Below are PBEsol values of density, minimum direct gap and volume per atom for 7 crystals that contain zirconium, obtained with VASP. The column of mean atomic mass follows directly from each formula.

| crystal | structure | density (g/cm³) | minimum direct gap (eV) | mean atomic mass (u) | volume per atom (Å³) |
|---|---|---|---|---|---|
| ZrHf2SiO8 | P-4m2 | 8.01 | 1.8 | 50 | 10.4 |
| ZrTiO4 | Pmmm | 4.84 | 1.9 | 34 | 11.6 |
| ZrHf2TiO8 | R3m | 8.41 | 2.0 | 52 | 10.3 |
| Zr2TiSiO8 | Cmm2 | 4.94 | 2.2 | 32 | 10.8 |
| ZrTiSn2O6 | I4mm | 5.84 | 2.2 | 47 | 13.4 |
| ZrSeO | P2_13 | 6.34 | 2.5 | 62 | 16.3 |
| Zr3Si6Ge3N16 | P1 | 4.24 | 2.8 | 32 | 12.4 |

- The density is highest for ZrHf2TiO8, at 8.41 g/cm³, and lowest for Zr3Si6Ge3N16, at 4.24 g/cm³.
- A higher mean atomic mass tends to go with a higher density.
- ZrTiO4 and Zr2TiSiO8 run against this trend. The mean atomic mass of ZrTiO4 is higher (34 u against 32 u), but its density is lower (4.84 g/cm³ against 4.94 g/cm³).

Some of these crystals exist only on paper, and calculations of this kind do not show whether all can be made.